**Density and volume per atom: results for crystals that contain carbon**

Below are 10 crystals that contain carbon with their density and volume per atom. We computed them with PBE+D3(BJ), using GPAW.

| crystal | structure | density (g/cm³) | volume per atom (Å³) |
|---|---|---|---|
| HgSiSeC | R3m | 6.624 | 20.03 |
| Zr2CS2 | I4/mmm | 4.370 | 19.65 |
| SrGeCO | P3m1 | 4.812 | 16.24 |
| BeSiTeC | R3m | 4.588 | 15.99 |
| Si4PbC7 | P-6 | 4.142 | 13.48 |
| AlGaCO | P3m1 | 4.319 | 11.99 |
| SiGe3C2O4 | C2 | 4.659 | 11.90 |
| Si6GeC5 | P31m | 3.544 | 11.76 |
| MgAl2C2 | P-3m1 | 3.018 | 11.26 |
| SiC3 | Pmm2 | 2.439 | 10.91 |

The volume per atom and the density mostly go together: a larger volume per atom usually means a higher density. The trend fails for Zr2CS2 and SiGe3C2O4. Zr2CS2 has the larger volume per atom of the two, 19.65 Å³ against 11.90 Å³. Still, its density is lower, at 4.370 g/cm³ against 4.659 g/cm³.

The density follows from two numbers: the mean atomic mass and the volume per atom. Divide the first by the second. With u and Å³, multiply by 1.6605 for g/cm³. In density, SiC3 sits at the bottom with 2.439 g/cm³. HgSiSeC sits at the top with 6.624 g/cm³.